Crystals that contain zinc: elastic constant C11, bulk modulus, elastic constant C33 and elastic constant C13

We tabulate the elastic constant C11, bulk modulus, elastic constant C33 and elastic constant C13 for 13 crystals that contain zinc. Every entry was calculated. The method is PET-OMAD-S, and the program is UPET. Calculations of this kind do not show whether all of these crystals can be made. Some exist only on paper.

| crystal | C11 (GPa) | bulk modulus (GPa) | C33 (GPa) | C13 (GPa) |
|---|---|---|---|---|
| Mg3ZnSi2O8 (R-3m) | 315.7 | 183.01 | 326 | 106.78 |
| MgZn2O3 (P3m1) | 208.5 | 133.74 | 217 | 89.26 |
| Zn4TeSeS2 (R3m) | 107.4 | 63.10 | 121 | 36.38 |
| MgZnCd2S4 (P3m1) | 86.7 | 61.30 | 108 | 43.30 |
| Mg3Zn3TeS5 (P3m1) | 89.4 | 58.45 | 100 | 38.13 |
| Mg3Zn4Se5S2 (R3m) | 92.5 | 57.35 | 104 | 35.81 |
| Zn3Hg3Se5S (P3m1) | 75.3 | 55.55 | 109 | 40.19 |
| MgZnSe2 (R3m) | 82.5 | 52.63 | 92 | 34.53 |
| Mg2ZnCd3Se5S (P3m1) | 67.8 | 50.72 | 87 | 37.54 |
| Zn4Te3Se (P3m1) | 84.3 | 50.56 | 102 | 27.31 |
| Zn4BeTe5 (I-4m2) | 88.6 | 50.30 | 73 | 40.09 |
| ZnCd2Te3 (P3m1) | 67.5 | 42.67 | 76 | 27.99 |
| ZnCd3Te4 (P-4m2) | 66.1 | 41.90 | 54 | 36.23 |

The elastic constant C33 ranges from 54 GPa to 326 GPa. The low end is ZnCd3Te4. The high end is Mg3ZnSi2O8. Crystals with a higher elastic constant C33 mostly have a higher bulk modulus as well. This is a tendency, not a strict rule. An exception: Zn3Hg3Se5S has an elastic constant C33 of 109 GPa, above the 100 GPa of Mg3Zn3TeS5. Its bulk modulus, 55.55 GPa, is lower than the 58.45 GPa of Mg3Zn3TeS5.